A comparison of surface energy and work function for films with (11-20) faces that contain copper

For this report, the surface energy and work function of 10 films with (11-20) faces that contain copper were calculated with PBE using Quantum ESPRESSO 7.5, and the results are collected in the following table.

| crystal | crystal structure | film | surface energy (J/m²) | work function (eV) |
|---|---|---|---|---|
| Al7Cu(11-20) | R-3m | 4.3 Å | 1.0 | 4.237 |
| AlNiCu2(11-20) | P3m1 | 8.0 Å | 1.5 | 4.302 |
| CuAuSnBi(11-20) | P3m1 | 8.9 Å | 0.5 | 4.374 |
| AlNiCu(11-20) | P3m1 | 4.0 Å | 1.6 | 4.393 |
| NiCu(11-20) | R-3m | 5.0 Å | 2.0 | 4.448 |
| Ni2Cu5(11-20) | R-3m | 6.3 Å | 1.8 | 4.476 |
| Cu(11-20) | hcp | 3.8 Å | 1.5 | 4.570 |
| Cu2Au(11-20) | CdI2 type | 7.0 Å | 1.1 | 4.634 |
| Al3CuIr(11-20) | P3m1 | 8.4 Å | 1.5 | 4.637 |
| ZnCuSeS(11-20) | P3m1 | 5.7 Å | 0.4 | 5.614 |

Comparing the surface energy with the work function, no clear relation between the two can be seen for these crystals. The surface energy ranges from 0.4 J/m² for ZnCuSeS(11-20), which has the lowest surface energy, up to 2.0 J/m² for NiCu(11-20), which has the highest surface energy. Taking only the 4 crystals that contain nickel, the mean surface energy is 1.7 J/m², while for the remaining crystals it is 1.0 J/m².